**Shear modulus, Debye temperature, longitudinal speed of sound and mean nearest-neighbour distance for a set of crystals that contain tin**

Given below are shear modulus, Debye temperature, longitudinal speed of sound and mean nearest-neighbour distance of 13 crystals that contain tin, as calculated with PET-OMat-S using UPET.

\begin{tabular}{lrrrr}
\hline
crystal & shear modulus (GPa) & elastic Debye temperature (K) & longitudinal speed of sound (km/s) & mean nearest-neighbour distance (Å) \\
\hline
CuAg5Sn2 (Pmm2) & 12.12 & 145.1 & 3.107 & 2.9074 \\
Cu3Ag3Sn2 (Amm2) & 17.88 & 184.8 & 3.461 & 2.7523 \\
ZrSn3S8 (R-3m) & 22.95 & 272.8 & 4.093 & 2.5991 \\
Co2SnPb3 (Fmm2) & 29.29 & 193.6 & 2.988 & 2.8279 \\
Si5Ge4Sn3 (P31m) & 38.59 & 336.2 & 5.048 & 2.4926 \\
Si2GeSn5 (I-42m) & 28.42 & 253.9 & 4.079 & 2.6858 \\
CdSnO2 (P4/mmm) & 36.04 & 302.5 & 4.684 & 2.4628 \\
Al8Sn3C3 (C2/m) & 22.94 & 305.7 & 5.020 & 2.1550 \\
Li2WSnO6 (R3) & 88.28 & 556.7 & 6.264 & 1.9670 \\
Na2FeSnS4 (I-42m) & 8.46 & 197.3 & 4.100 & 2.4367 \\
Ni3CuAu2Sn6 (P-3m1) & 36.97 & 243.8 & 3.847 & 2.6140 \\
CdAg2SnTe2Se2 (Ama2) & 7.78 & 125.4 & 2.876 & 2.7109 \\
Hf4PtSnC4 (P3m1) & 29.30 & 220.1 & 4.046 & 2.2062 \\
\hline
\end{tabular}

Where the mean nearest-neighbour distance is larger, the longitudinal speed of sound is usually lower. Against this trend, the longitudinal speed of sound of Si5Ge4Sn3 (5.048 km/s) is higher than that of Hf4PtSnC4 (4.046 km/s), even though the mean nearest-neighbour distance of Si5Ge4Sn3 (2.4926 Å) is larger than that of Hf4PtSnC4 (2.2062 Å). The largest mean nearest-neighbour distance is found for CuAg5Sn2 (2.9074 Å), the smallest for Li2WSnO6 (1.9670 Å).